The table below lists 6 crystals of four elements with their bulk modulus, volume per atom and longitudinal speed of sound, all of them calculated with PBEsol in Quantum ESPRESSO.

```
crystal     structure  bulk modulus (GPa)  volume per atom (Å³)  longitudinal speed of sound (km/s)
Cs2IBrO6           Cm                  20                19.639                                 2.8
NaTlGeF6        F-43m                  35                15.879                                 3.4
BaCaMg4As4       P2/m                  51                24.825                                 5.0
SrCaPd4P4        Cmmm                 123                16.744                                 5.4
ZrGe2SnO8        Cmmm                 214                10.954                                 7.6
ZrTi2TaN4        P4mm                 297                10.286                                 7.8
```

BaCaMg4As4 comes out with the largest volume per atom in the table, 24.825 Å³, while ZrTi2TaN4 has the smallest, 10.286 Å³. On the whole, the higher the longitudinal speed of sound, the smaller the volume per atom, as a rule rather than without fail. The tendency does not hold for every pair. BaCaMg4As4 has the higher longitudinal speed of sound (5.0 km/s against 2.8 km/s for Cs2IBrO6), yet its volume per atom of 24.825 Å³ is larger than that of Cs2IBrO6, at 19.639 Å³.